Here is what I got for 14 crystals of space group Pm. The table lists their Poisson's ratio, minimum optical phonon frequency and transverse speed of sound, all calculated with PET-OMat-S in UPET 0.3.1.

| crystal | Poisson's ratio | min. optical phonon at Γ (cm⁻¹) | transverse speed of sound (km/s) |
|---|---|---|---|
| ScAl3Ga4N8 | 0.2653 | 109.71 | 4.525 |
| HfTiNb2Si4 | 0.2403 | 137.67 | 3.896 |
| Ni3PdSi4 | 0.3278 | 125.22 | 3.106 |
| Ni2PtIrSi4 | 0.2962 | 89.73 | 2.980 |
| Zr2TiPtSi4 | 0.3349 | 80.86 | 2.763 |
| Fe3Co4Pd | 0.3455 | 80.31 | 2.642 |
| HfCoIr2Si4 | 0.2810 | 60.65 | 2.578 |
| Ni3PdGe4 | 0.3335 | 92.91 | 2.421 |
| AlIn3SbN3 | 0.3028 | 46.95 | 2.383 |
| PdIr3Ge4 | 0.3158 | 75.67 | 2.316 |
| TaNi6Ir2Si3 | 0.3779 | 53.58 | 2.239 |
| Ti3Co2Pt2Si | 0.3802 | 51.48 | 2.160 |
| AlIn7Sb2As6 | 0.2776 | 28.55 | 2.152 |
| Ga4TeSeS2 | 0.3121 | 47.88 | 1.770 |

- I get the highest minimum optical phonon frequency for HfTiNb2Si4, 137.67 cm⁻¹, and the lowest minimum optical phonon frequency for AlIn7Sb2As6, 28.55 cm⁻¹.
- The minimum optical phonon frequency and the transverse speed of sound follow each other fairly well: a higher minimum optical phonon frequency mostly means a higher transverse speed of sound, with some exceptions.
- I'd point to Ni3PdGe4 and Zr2TiPtSi4 as one exception. The minimum optical phonon frequency is 92.91 cm⁻¹ for Ni3PdGe4 and 80.86 cm⁻¹ for Zr2TiPtSi4, while the transverse speed of sound is 2.421 km/s for Ni3PdGe4 and 2.763 km/s for Zr2TiPtSi4, so the transverse speed of sound of Ni3PdGe4 is lower despite its higher minimum optical phonon frequency.